**Crystals of space group I4/mmm that contain carbon compared by volume per atom and density**

I run LDA calculations in SIESTA for 7 crystals of space group I4/mmm that contain carbon, and the table shows the resulting volume per atom and density. The mean atomic mass is taken from the formula, not from the calculations.

```
crystal     mean atomic mass (u)  volume per atom (Å³)  density (g/cm³)
C                           12.0                  5.95             3.35
Ti3C2N                      30.3                  9.54             5.27
Zr3C2N                      52.0                 12.26             7.03
Hf2Ti3C2N3                  56.7                 10.38             9.06
Nb4CN2                      58.8                 11.77             8.29
Hf3C2N                      95.6                 11.71            13.56
Hf4CN2                     107.7                 12.97            13.79
```

On the whole, the volume per atom rises with the mean atomic mass: where the mean atomic mass is higher, the volume per atom tends to be larger too. Against this tendency, Hf3C2N has a higher mean atomic mass than Zr3C2N (95.6 u against 52.0 u) and yet a smaller volume per atom (11.71 Å³ against 12.26 Å³).